The table below lists the Poisson's ratio, density and lattice parameter a of 8 crystals with the zinc-blende structure, all calculated with SevenNet-l3i5 in SevenNet.

| crystal | Poisson's ratio | density (g/cm³) | a (Å) |
|---|---|---|---|
| HfC | 0.378 | 9.868 | 5.043 |
| InN | 0.336 | 6.609 | 5.059 |
| GaN | 0.282 | 5.910 | 4.548 |
| CdTe | 0.353 | 5.480 | 6.626 |
| InAs | 0.310 | 5.309 | 6.192 |
| CdSe | 0.360 | 5.308 | 6.210 |
| InP | 0.256 | 4.586 | 5.955 |
| CdS | 0.369 | 4.578 | 5.940 |

Looking at the Poisson's ratio, the two ends are HfC (0.378) and InP (0.256). Comparing the Poisson's ratio with the density does not show a clear pattern for these crystals. The series InN 0.336, InP 0.256, InAs 0.310 swaps one element for the next one down its group, and the Poisson's ratio goes up at some steps and down at others.